The table reports band gaps for 11 crystals that contain scandium. These values were not measured but calculated, with r2SCAN in GPAW 26.7.0. The column of mean atomic masses is given by the formula of each crystal rather than by the calculations.

| crystal | structure | mean atomic mass (u) | band gap (eV) |
|---|---|---|---|
| CsScHf2O6 | Amm2 | 63.1 | 4.0 |
| LuY2ScO6 | R3 | 49.4 | 4.8 |
| La2ScAlO6 | P-6m2 | 44.6 | 3.6 |
| Sc2InN3 | Immm | 41.1 | 1.6 |
| Sc2TaNbO8 | C2 | 41.0 | 3.1 |
| Rb2KScF6 | Fm-3m | 36.9 | 7.4 |
| YScO3 | R3c | 36.4 | 5.1 |
| Sc2AlP3 | P-6m2 | 35.0 | 0.0 |
| Sc2O3 | C2/m | 27.6 | 4.3 |
| ScAlO3 | Imma | 24.0 | 4.0 |
| ScAlBN3 | P-3m1 | 20.8 | 1.4 |

The band gap and the mean atomic mass do not appear to be related in any systematic way here. For the remaining crystals the mean band gap is 4.3 eV, whereas for the 4 crystals that contain aluminium it is 2.2 eV.